# Log entry: mean nearest-neighbour distance and surface energy of films with (001) faces

For 21 films with (001) faces we now have mean nearest-neighbour distance and surface energy, calculated at the SevenNet-0 level in SevenNet. They are all in the table.

```
crystal	crystal structure	film	mean nearest-neighbour distance (Å)	surface energy (J/m²)
LaBi(001)	rock salt	16.6 Å	3.29	0.41
Ta(001)	bcc	16.4 Å	2.84	2.67
Pd(001)	fcc	5.9 Å	2.77	1.41
SnP(001)	rock salt	11.2 Å	2.67	0.27
WSi2(001)	I4/mmm	15.6 Å	2.59	1.13
AlPt(001)	P2_13	9.7 Å	2.55	0.99
Al2GaAs3(001)	Immm	11.2 Å	2.55	0.38
NiPd(001)	Pmmn	5.4 Å	2.52	1.46
Si(001)	I4_1/amd	22.4 Å	2.47	0.63
FeGe(001)	P2_13	4.6 Å	2.42	0.87
Fe3Ni4(001)	C2/m	5.8 Å	2.39	1.52
MnP(001)	Pnma	5.8 Å	2.25	1.47
HfTi4N5(001)	Immm	15.3 Å	2.09	2.46
Y2HfO5(001)	Cmcm	5.4 Å	2.08	1.27
HfO2(001)	Pnma	13.0 Å	2.07	0.88
ZrO2(001)	P2_1/c	5.2 Å	2.01	1.03
ZnSnO3(001)	C2/m	18.0 Å	1.98	0.56
LaNbO4(001)	I4_1/a	8.6 Å	1.98	0.63
TiO2(001)	Pbcn	7.3 Å	1.86	1.02
GeSnO4(001)	P2_1/c	4.9 Å	1.82	0.99
AlGaO3(001)	C2/m	5.6 Å	1.79	0.74
```

The mean nearest-neighbour distance runs from 1.79 Å for AlGaO3(001) up to 3.29 Å for LaBi(001). Sorting by surface energy leaves the mean nearest-neighbour distance column without any clear trend.